**Crystals that contain titanium, calculated band gaps**

For 12 crystals that contain titanium, the band gaps below were calculated with TASK using VASP. The crystal structures were relaxed beforehand with r2SCAN. The formula, not the calculation, gives the mean atomic mass.

| crystal | structure | band gap (eV) | mean atomic mass (u) |
|---|---|---|---|
| TiNbV2O8 | P2/m | 0.00 | 31 |
| TiGa5Cu2 | I4/mmm | 0.00 | 65 |
| Ba3TiTa2O9 | P-3m1 | 0.00 | 64 |
| Ti3SiC2 | P6_3/mmc | 0.00 | 33 |
| HfTiSi2S8 | I-4m2 | 1.29 | 45 |
| ZrTiSi2O8 | Immm | 2.27 | 27 |
| Ca2ZrTiO6 | P4/mmm | 2.59 | 32 |
| ZrTiPb2O6 | P4/mmm | 2.60 | 65 |
| Sr2ZrTiO6 | P4/mmm | 2.73 | 41 |
| ZrHf2TiO8 | C2/m | 3.46 | 52 |
| Ba2TiSnO6 | Fm-3m | 3.80 | 54 |
| ZrTiO4 | Pc | 3.81 | 34 |

No clear link between mean atomic mass and band gap appears here.